# Films that contain tin: surface energy and mean nearest-neighbour distance

Each row of the table belongs to one of 12 films that contain tin and gives surface energy and mean nearest-neighbour distance, calculated with PET-OMat-S in UPET 0.3.1.

\begin{tabular}{lrrrr}
\hline
crystal & crystal structure & film & surface energy (J/m²) & mean nearest-neighbour distance (Å) \\
\hline
SnSb(001) & rock salt & 9.3 Å & 0.242 & 3.0338 \\
SnTe(001) & rock salt & 6.3 Å & 0.085 & 2.9380 \\
SnSe(001) & rock salt & 9.0 Å & 0.180 & 2.9273 \\
Mg2Sn(111) & antifluorite & 11.7 Å & 0.431 & 2.8942 \\
CuAg2Sn(100) & Pmmn & 6.9 Å & 0.663 & 2.8321 \\
SnAs(110) & rock salt & 4.0 Å & 0.268 & 2.7378 \\
IrSn4(001) & Ccce & 6.3 Å & 0.758 & 2.6468 \\
Nb2CoCuSn2(11-20) & P3m1 & 6.5 Å & 1.397 & 2.5905 \\
TiSnS4(110) & Imma & 7.6 Å & 0.274 & 2.4006 \\
SnC(001) & rock salt & 4.7 Å & 0.638 & 2.2965 \\
EuSnN2(11-20) & P3m1 & 3.8 Å & 0.599 & 2.0946 \\
ZnSnN2(11-20) & P3m1 & 3.4 Å & 0.943 & 1.9522 \\
\hline
\end{tabular}

As a rule, a larger mean nearest-neighbour distance goes with a lower surface energy in this table. Against the trend, the surface energy of CuAg2Sn(100) (0.663 J/m²) is higher than that of TiSnS4(110) (0.274 J/m²), even though the mean nearest-neighbour distance of CuAg2Sn(100) is larger, 2.8321 Å against 2.4006 Å. Looking at the surface energy alone, the range runs from 0.085 J/m² for SnTe(001) to 1.397 J/m² for Nb2CoCuSn2(11-20).